Below are transverse speed of sound, density and shear modulus for 13 crystals of space group Cm. All values come from MACE-MPA-0+D3(BJ) calculations run in MACE.

| crystal | transverse speed of sound (km/s) | density (g/cm³) | shear modulus (GPa) |
|---|---|---|---|
| AlGa4InN6 | 4.025 | 5.89 | 95.4 |
| ZrTi5N4O6 | 4.147 | 4.17 | 71.8 |
| Mg2ZrHfTi2O10 | 3.654 | 4.75 | 63.5 |
| Sc2SiSnO7 | 3.402 | 4.05 | 46.9 |
| Sc2GaInO6 | 3.047 | 4.81 | 44.7 |
| Al6GaP7 | 4.045 | 2.64 | 43.1 |
| Ga3In3AsP5 | 2.711 | 4.61 | 33.9 |
| HfTi2Pb3O9 | 1.865 | 8.65 | 30.1 |
| AlGa3In2Sb3As3 | 2.180 | 5.32 | 25.3 |
| In6SbAs4P | 1.998 | 5.44 | 21.7 |
| GaIn4Sb2As3 | 1.894 | 5.57 | 20.0 |
| CdSn5O6 | 1.639 | 6.16 | 16.6 |
| Hg7Te5Se2 | 1.250 | 7.74 | 12.1 |

A higher shear modulus tends to come with a higher transverse speed of sound. The trend does not always hold. Mg2ZrHfTi2O10 has a higher shear modulus than Al6GaP7 (63.5 GPa against 43.1 GPa), yet its transverse speed of sound is lower: 3.654 km/s compared with 4.045 km/s. AlGa4InN6 has the highest shear modulus in the table (95.4 GPa), and Hg7Te5Se2 has the lowest shear modulus (12.1 GPa). Crystals that contain antimony, 3 in number, average 22.3 GPa in shear modulus, compared with 45.8 GPa for the rest.